**Crystals of three elements compared by effective electron mass, minimum direct gap and effective hole mass**

The values below are calculated with r2SCAN in VASP 6.6.1 and cover the effective electron mass, minimum direct gap and effective hole mass of 10 crystals of three elements.

```
crystal	structure	electron mass (mₑ)	minimum direct gap (eV)	hole mass (mₑ)
CsAgO	I4/mmm	0.428	1.83	2.430
Ga2Se2S	Imm2	0.196	1.87	1.120
MgZn4O5	P6_3mc	0.235	1.55	0.992
NbFeBi	half-Heusler	0.355	1.52	0.958
Hf3SnO8	Pm-3m	0.323	1.16	0.908
Tl3AsS3	R3m	0.432	1.40	0.888
Hf2TiO6	P-3m1	2.239	2.39	0.700
Ti5SiN8	F-43m	0.312	0.73	0.684
Al2SbAs	Pmm2	0.235	1.29	0.235
Ca3SiO	Imma	0.083	0.32	0.098
```

Of all crystals listed, Hf2TiO6 shows the largest minimum direct gap, at 2.39 eV, while Ca3SiO shows the smallest, at 0.32 eV. The minimum direct gap mostly increases along with the effective hole mass: a larger effective hole mass usually comes with a larger minimum direct gap. MgZn4O5 departs from this trend: its effective hole mass is larger than that of Hf2TiO6 (0.992 mₑ against 0.700 mₑ), yet its minimum direct gap is smaller (1.55 eV against 2.39 eV).